## Table of Poisson's ratio, elastic constant C11 and minimum optical phonon frequency for crystals that contain titanium

Calculations with PBEsol in the unnamed plane-wave code provided the Poisson's ratio, elastic constant C11 and minimum optical phonon frequency of the 16 crystals that contain titanium in the table.

```
crystal       structure  Poisson's ratio  C11 (GPa)  min. optical phonon at Γ (cm⁻¹)
Mg2HfTiO6        P4/mmm            0.302      290.1                           -303.2
Ti2Pb2O5         P4/mmm            0.294      288.6                           -153.3
Ti5AlSb2         I4/mcm            0.270      245.9                             80.0
TiIr2Mo5          P-4m2            0.317      524.6                             83.2
Ti3Ni2Mo         P4/mmm            0.369      244.2                             86.8
Ti2Pt2SiGe          R3m            0.325      278.8                             89.8
TiAl2Ag           P-6m2            0.264      186.6                             93.3
Ti2PdSi2         P4/mbm            0.246      305.9                            111.1
TiMo3             Pm-3n            0.362      425.1                            121.9
TiTaAl5Mo        P4/mmm            0.303      183.9                            127.0
Ti2V2Si4As3P       I4mm            0.195      356.1                            132.6
ZrTiSi           P4/nmm            0.295      184.5                            144.2
TiAl5Rh          P4/mmm            0.262      224.4                            163.6
TiMnRh2         Heusler            0.324      281.4                            188.3
TiAlC2           P4/mmm            0.283      397.3                            215.2
TiAlN2            P-4m2            0.316      342.7                            251.0
```

- Ti3Ni2Mo has the highest Poisson's ratio of all entries, 0.369, while Ti2V2Si4As3P has the lowest Poisson's ratio, 0.195.
- No clear relation between the Poisson's ratio and the minimum optical phonon frequency is apparent in this table.
- Ti2Pb2O5 and ZrTiSi have nearly the same Poisson's ratio (0.294 and 0.295) but clearly different values of minimum optical phonon frequency (-153.3 cm⁻¹ and 144.2 cm⁻¹).

Frequencies are reported such that imaginary values carry a negative sign. Any negative entry therefore implies that the corresponding structure is unstable as given.